The band gap, surface energy, electron affinity and mean nearest-neighbour distance of 7 films with (010) faces that contain oxygen are given below. Each value is a calculated result. The calculations used PBE in CP2K.

\begin{tabular}{lrrrrrr}
\hline
crystal & crystal structure & film & band gap (eV) & surface energy (J/m²) & electron affinity (eV) & mean nearest-neighbour distance (Å) \\
\hline
CaTi2O5(010) & Pmmn & 17.6 Å & 2.717 & 0.65 & 4.0 & 1.8918 \\
Ta2O5(010) & Pmmn & 19.5 Å & 1.166 & 0.67 & 4.3 & 1.8988 \\
SiGeO4(010) & Cmmm & 6.1 Å & 2.180 & 0.72 & 5.9 & 1.7958 \\
TiO2(010) & Pbcn & 8.4 Å & 2.596 & 0.80 & 4.6 & 1.8469 \\
ZrHfTi2O8(010) & Imm2 & 10.1 Å & 1.784 & 0.81 & 5.4 & 1.9198 \\
ZrHfO4(010) & Cmmm & 13.8 Å & 3.467 & 0.84 & 4.0 & 2.0218 \\
HfO2(010) & Pca2\_1 & 10.1 Å & 3.655 & 1.93 & 3.5 & 2.0432 \\
\hline
\end{tabular}

Of all crystals here, HfO2(010) has the largest band gap. Its value is 3.655 eV. The smallest band gap is that of Ta2O5(010), at 1.166 eV. Crystals with a larger band gap mostly have a smaller electron affinity. This is a tendency, not a strict rule. An exception: SiGeO4(010) has a band gap of 2.180 eV, above the 1.166 eV of Ta2O5(010). Its electron affinity, 5.9 eV, is larger than the 4.3 eV of Ta2O5(010). Among the crystals here, 3 contain hafnium. For these, the band gap averages 2.969 eV. For all others it averages 2.165 eV.